# Table of density of states near the Fermi level and Fermi velocity for crystals of two elements

This table gives calculated values of the density of states near the Fermi level and Fermi velocity for 9 crystals of two elements, obtained with PW91 in FLEUR. The structures were not relaxed with the method used here but were obtained earlier with PBE. Unlike the calculated properties, the mean atomic mass requires nothing beyond the formula.

| crystal | DOS within 0.2 eV of the Fermi level (states/eV per atom) | mean atomic mass (u) | mean Fermi velocity (×10⁵ m/s) |
|---|---|---|---|
| TiC (rock salt) | 0.15 | 29.9 | 5.662 |
| Ag3Pt (Cu3Au type) | 0.32 | 129.7 | 8.877 |
| NbMo2 (I4/mmm) | 0.50 | 94.9 | 7.531 |
| InTe (rock salt) | 0.50 | 121.2 | 9.288 |
| Si2Sn (antifluorite) | 0.61 | 58.3 | 10.481 |
| VN (rock salt) | 0.86 | 32.5 | 4.332 |
| TiAl (P4/mmm) | 0.89 | 37.4 | 3.721 |
| Rh2Ir (CdI2 type) | 1.23 | 132.7 | 5.183 |
| NbRu (CsCl type) | 1.59 | 97.0 | 3.095 |

- In most of the table, where the density of states near the Fermi level is higher, the Fermi velocity is lower.
- Si2Sn and TiC run against this tendency. Although the density of states near the Fermi level of Si2Sn is higher, 0.61 states/eV per atom as against 0.15 states/eV per atom, its Fermi velocity (10.481 ×10⁵ m/s) is higher than that of TiC (5.662 ×10⁵ m/s).
- Of the crystals listed, NbRu has the highest density of states near the Fermi level, 1.59 states/eV per atom, and TiC has the lowest, 0.15 states/eV per atom.